**Computed mean nearest-neighbour distance, Drude plasma energy and product of resistivity and mean free path of elemental crystals**

This file holds mean nearest-neighbour distance, Drude plasma energy and product of resistivity and mean free path for 6 elemental crystals. The values come from rSCAN calculations run in VASP 6.6.1.

```
crystal   mean nearest-neighbour distance (Å)  Drude plasma energy (eV)  resistivity × mean free path (×10⁻¹⁶ Ω m²)
Mo (bcc)                               2.7277                      8.72                                        6.17
Au (fcc)                               2.9165                      9.12                                        8.55
Ir (fcc)                               2.7247                     10.68                                        3.74
Al (fcc)                               2.8244                     12.37                                        5.30
Al (bcc)                               2.7630                     13.68                                        4.57
Pd (fcc)                               2.7623                      7.29                                        4.43
```

Among these crystals, the mean nearest-neighbour distance of Au is largest, at 2.9165 Å. The mean nearest-neighbour distance of Ir is smallest, at 2.7247 Å. The table shows a trend. Where the product of resistivity and mean free path is larger, the mean nearest-neighbour distance is mostly larger. One exception is Mo. It has a larger product of resistivity and mean free path than Al (bcc) (6.17 ×10⁻¹⁶ Ω m² against 4.57 ×10⁻¹⁶ Ω m²), but its mean nearest-neighbour distance is smaller (2.7277 Å against 2.7630 Å).